Below are 10 crystals of space group Immm. Their band gap, formation energy and volume per atom come from r2SCAN+D3(BJ)-ATM calculations carried out in the unnamed code. The mean atomic mass was obtained from the chemical formula rather than from the calculations.

```
crystal   band gap (eV)  formation energy (eV/atom)  mean atomic mass (u)  volume per atom (Å³)
Hf3WO8            0.000                       −3.21                  70.6                12.213
Zr4HfO10          3.930                       −3.73                  46.9                10.890
Ir3WO8            0.000                       −1.27                  74.0                10.816
Zr4NbO10          0.000                       −3.48                  41.2                10.788
Ru3WO8            0.000                       −1.48                  51.3                10.686
Ti3WO8            0.000                       −3.00                  38.0                10.627
Zr4TiO10          2.259                       −3.58                  38.2                10.581
Zr4GeO10          1.783                       −3.16                  39.8                10.562
Si3SnO8           4.632                       −2.55                  27.6                 8.809
WSi3O8            0.203                       −2.50                  33.0                 8.656
```

Crystals with a larger volume per atom mostly have a higher mean atomic mass as well. Ti3WO8 and Zr4GeO10 go against this tendency: Ti3WO8 has the larger volume per atom (10.627 Å³ against 10.562 Å³), yet its mean atomic mass, 38.0 u, is lower than that of Zr4GeO10, 39.8 u. Zr4HfO10 and Ir3WO8 show that a similar volume per atom need not mean a similar mean atomic mass. The volumes per atom are 10.890 Å³ and 10.816 Å³, the mean atomic masses 46.9 u and 74.0 u. The largest volume per atom belongs to Hf3WO8, at 12.213 Å³. The smallest belongs to WSi3O8, at 8.656 Å³.